**Calculated minimum direct gaps for crystals of space group Fm-3m**

Using FLEUR with PBE, the minimum direct gaps of 15 crystals of space group Fm-3m were calculated, and they are listed in the following table. All structures used here had first been relaxed with PBEsol. The mean atomic mass was not calculated with the method above. It follows from the chemical formula.

| crystal | mean atomic mass (u) | minimum direct gap (eV) |
|---|---|---|
| KLaHf2O6 | 63.10 | 2.780 |
| YNbPb2O6 | 69.22 | 2.316 |
| K3Sb | 59.76 | 0.879 |
| Cs2TeCl6 | 67.35 | 2.830 |
| K2TaNbO6 | 44.80 | 1.869 |
| Cs2TeI6 | 128.31 | 1.585 |
| K2InAgCl6 | 51.36 | 0.880 |
| K3P | 37.07 | 1.085 |
| Na3As | 35.97 | 0.255 |
| Rb2InAgCl6 | 60.63 | 0.890 |
| Cs2InAgCl6 | 70.12 | 0.912 |
| Sr2TiSnO6 | 43.78 | 3.229 |
| K2AgSbCl6 | 52.05 | 2.342 |
| BaCaHf2O6 | 63.04 | 3.715 |
| Cs3Sb | 130.12 | 1.183 |

Among these crystals, the minimum direct gap is largest for BaCaHf2O6 (3.715 eV) and smallest for Na3As (0.255 eV). No clear connection between the mean atomic mass and the minimum direct gap can be seen in this table.